**Computed gap between filled and empty levels and maximum atomic spin moment of point defects in crystals that contain oxygen**

Calculations with vdW-DF-cx, run in SIESTA 5.4.2, gave the gap between filled and empty levels and maximum atomic spin moment of 11 point defects in crystals that contain oxygen, which are listed in the table. The calculations started from crystal structures that had been relaxed with PBEsol.

```
crystal,crystal structure,defect,gap between filled and empty levels (eV),max. spin moment of an atom (μB)
BPO4,I-4,"B vacancy, cell of 29 atoms",0.431,0.6
Na2TaNbO6,R3,"Zr-doped, cell of 40 atoms",0.000,0.1
MgCO3,R-3c,"N-doped, cell of 30 atoms",1.052,0.8
CaSO4,Pmn2_1,"S vacancy, cell of 23 atoms",1.272,1.7
NiO,R-3m,"O interstitial, cell of 29 atoms",0.474,1.2
MgCdSn2O6,R3,"Ga-doped, cell of 40 atoms",0.000,0.1
NaHO,P2_1/m,"H vacancy, cell of 23 atoms",0.091,0.8
KMnO2,Pnma,"K vacancy, cell of 31 atoms",0.071,3.5
Mg2HfSiO6,R3,"Ga-doped, cell of 40 atoms",0.000,0.1
MgZn5O6,P3m1,"Cu-doped, cell of 36 atoms",0.000,0.5
ZrHf3O8,I-42m,"Hf vacancy (site 2 of 2), cell of 23 atoms",0.000,0.6
```

Across the table, the maximum atomic spin moment was generally larger for crystals whose gap between filled and empty levels was larger. Comparing N-doped MgCO3 with the K vacancy in KMnO2 went against the tendency: the gap between filled and empty levels of N-doped MgCO3 was larger (1.052 eV against 0.071 eV), yet its maximum atomic spin moment was smaller (0.8 μB against 3.5 μB).